# Calculated lattice parameter c, volume per atom and band gap for crystals of space group Cc that contain selenium

The table below lists lattice parameter c, volume per atom and band gap for 9 crystals of space group Cc that contain selenium, calculated with PBEsol in the unnamed code.

| crystal | c (Å) | volume per atom (Å³) | band gap (eV) |
|---|---|---|---|
| ZnCd3HgSe5 | 7.3382 | 27.0 | 0.2 |
| Ca2MgSe3 | 7.5942 | 31.4 | 2.9 |
| In2Se3 | 7.6851 | 28.5 | 0.9 |
| Cu2SiSe3 | 6.6561 | 20.3 | 0.3 |
| BeCd2Se3 | 6.9299 | 23.6 | 1.2 |
| ZnCd2Se3 | 7.2332 | 26.0 | 0.7 |
| Hg3SeS2 | 7.2953 | 26.5 | 0.0 |
| Ga2TeSeS | 7.1173 | 26.7 | 1.7 |
| MgZnTeSe | 7.2911 | 27.2 | 1.7 |

The data show that a larger lattice parameter c is usually found alongside a larger volume per atom. One departure from this concerns Ca2MgSe3 and In2Se3. Although the volume per atom of Ca2MgSe3 is larger, at 31.4 Å³ against 28.5 Å³, its lattice parameter c is smaller, at 7.5942 Å against 7.6851 Å. The lattice parameter c ranges from 6.6561 Å for Cu2SiSe3 to 7.6851 Å for In2Se3.